Calculated volume per atom and formation energy for crystals that contain tantalum

The following 11 crystals that contain tantalum were calculated with r2SCAN in GPAW 26.7.0. The table gives their volume per atom and formation energy.

| crystal | structure | volume per atom (Å³) | formation energy (eV/atom) |
|---|---|---|---|
| ScTaO4 | Cmmm | 11.9 | -3.43 |
| LuTaN2 | P6_3/mmc | 11.6 | -1.72 |
| Ta2Nb4CN2 | C2 | 13.6 | -0.93 |
| Ti3Ta2Ru5 | P2/m | 15.0 | -0.65 |
| TiTa5Ru6 | P2/m | 15.6 | -0.47 |
| Ti2TaNbSi8 | Pm | 14.6 | -0.44 |
| TaC | WC type | 11.5 | -0.29 |
| TaAlFe2 | Heusler | 12.7 | -0.28 |
| Ta2SiGe | Pmmm | 16.2 | -0.13 |
| Ta3WSi2Ge2 | Pm | 16.1 | -0.11 |
| TaCo6W | P-6m2 | 11.5 | 0.02 |

The formation energy and the volume per atom show no clear relation in this table. Crystals that contain silicon, 3 in total, average 15.6 Å³ in volume per atom, compared with 12.9 Å³ for the remaining ones. The calculations say nothing about whether all of these crystals can be made, and some of them exist only on paper.